### A table of surface energy and mean nearest-neighbour distance for films with (110) faces

The table below lists the surface energy and mean nearest-neighbour distance of 15 films with (110) faces, all calculated with PET-MAD-S 1.6 in UPET 0.3.1.

| crystal | crystal structure | film | surface energy (J/m²) | mean nearest-neighbour distance (Å) |
|---|---|---|---|---|
| Hf2Au(110) | I4/mmm | 11.3 Å | 2.09 | 2.9107 |
| HgTe(110) | zinc blende | 11.5 Å | 0.19 | 2.8020 |
| AuSn3(110) | P4/mmm | 6.3 Å | 0.45 | 2.7659 |
| GaBi(110) | zinc blende | 6.8 Å | 0.41 | 2.7478 |
| TiNbRu2(110) | Heusler | 6.6 Å | 2.44 | 2.6415 |
| GaSb(110) | zinc blende | 6.6 Å | 0.59 | 2.6406 |
| InAs(110) | zinc blende | 6.4 Å | 0.62 | 2.6306 |
| Ta2V(110) | I4/mmm | 9.0 Å | 2.66 | 2.6077 |
| HgS(110) | zinc blende | 12.5 Å | 0.23 | 2.4935 |
| CdS(110) | zinc blende | 8.2 Å | 0.45 | 2.4798 |
| YN(110) | rock salt | 5.1 Å | 2.73 | 2.3627 |
| Na2PS3(110) | C2/m | 11.1 Å | 0.21 | 2.2867 |
| ZrTaC2(110) | P4/mmm | 6.9 Å | 1.69 | 2.2336 |
| TiNbC2(110) | P4/mmm | 6.6 Å | 1.74 | 2.1479 |
| Ta2V3CN4(110) | I4/mmm | 6.3 Å | 1.11 | 2.0174 |

The surface energy ranges from 0.19 J/m² for HgTe(110) up to 2.73 J/m² for YN(110). Knowing the mean nearest-neighbour distance of a crystal here tells us little about its surface energy.